For 20 crystals that contain oxygen, the effective electron mass, band gap and density were calculated with PBEsol using VASP 6.6.1. The results are given in the table. Mean atomic masses were computed from the formula of each crystal and are not results of the calculations. The calculations give no information on the synthesizability of all of these crystals. Several exist only as computed structures.

| crystal | electron mass (mₑ) | band gap (eV) | mean atomic mass (u) | density (g/cm³) |
|---|---|---|---|---|
| Zn2Cd2GeSnO8 (Pmm2) | 0.157 | 0.58 | 48.21 | 6.5 |
| AlIn3O6 (R-3) | 0.200 | 1.67 | 46.74 | 6.6 |
| AlIn3O6 (R32) | 0.203 | 1.73 | 46.74 | 6.7 |
| MgZn4O5 (C2/m) | 0.213 | 1.32 | 36.58 | 6.3 |
| PbAsO3 (Fm-3m) | 0.240 | 0.53 | 66.02 | 8.9 |
| Sr2SiGeO6 (Pmma) | 0.248 | 1.04 | 37.19 | 5.9 |
| LaAl2SbO6 (I-42m) | 0.284 | 1.73 | 41.06 | 6.4 |
| LaAlAu2O4 (C2/m) | 0.309 | 1.23 | 77.98 | 8.8 |
| HfSnO3 (P4mm) | 0.323 | 1.32 | 69.04 | 8.3 |
| ZrHfCd2O6 (R3) | 0.378 | 2.49 | 59.05 | 7.7 |
| HfSi2GeO8 (Pmm2) | 0.404 | 2.78 | 36.27 | 6.4 |
| Al5InAg6O12 (P-31m) | 0.459 | 1.35 | 45.37 | 6.5 |
| KLiTa2O6 (Pmm2) | 0.461 | 2.10 | 50.39 | 6.7 |
| Pb2OF2 (P4_2/nmc) | 0.493 | 2.75 | 93.68 | 8.2 |
| Ta2O5 (Pmm2) | 0.560 | 1.98 | 63.13 | 8.5 |
| SrSc2HfO6 (P4/mmm) | 0.610 | 1.62 | 45.20 | 6.1 |
| YNbO4 (P-1) | 1.624 | 3.24 | 40.97 | 5.6 |
| Sr2NbSbO6 (Pmm2) | 1.880 | 0.50 | 48.59 | 5.1 |
| VAuO3 (R-3) | 2.044 | 0.44 | 59.18 | 8.3 |
| Sr2VInO6 (Fm-3m) | 2.076 | 1.65 | 43.70 | 5.8 |

The highest density in the table is found for PbAsO3, with 8.9 g/cm³. The lowest density is that of Sr2NbSbO6, with 5.1 g/cm³. For most pairs of crystals in the table, the one with the higher density also has the higher mean atomic mass. Compared with Sr2NbSbO6, LaAl2SbO6 has a higher density (6.4 g/cm³ against 5.1 g/cm³) and nevertheless a lower mean atomic mass (41.06 u against 48.59 u). The lower density of Sr2NbSbO6 relative to LaAl2SbO6 despite its heavier atoms is explained by the volume per atom: 15.93 Å³ for Sr2NbSbO6 and 10.58 Å³ for LaAl2SbO6. Likewise, the density of HfSi2GeO8 (6.4 g/cm³) is higher than that of Sr2VInO6 (5.8 g/cm³), while the mean atomic mass of HfSi2GeO8 (36.27 u) is lower than that of Sr2VInO6 (43.70 u). Since density is mean atomic mass over volume per atom, Sr2VInO6 is less dense than HfSi2GeO8 despite its heavier atoms: they take up more room (12.56 Å³ against 9.41 Å³).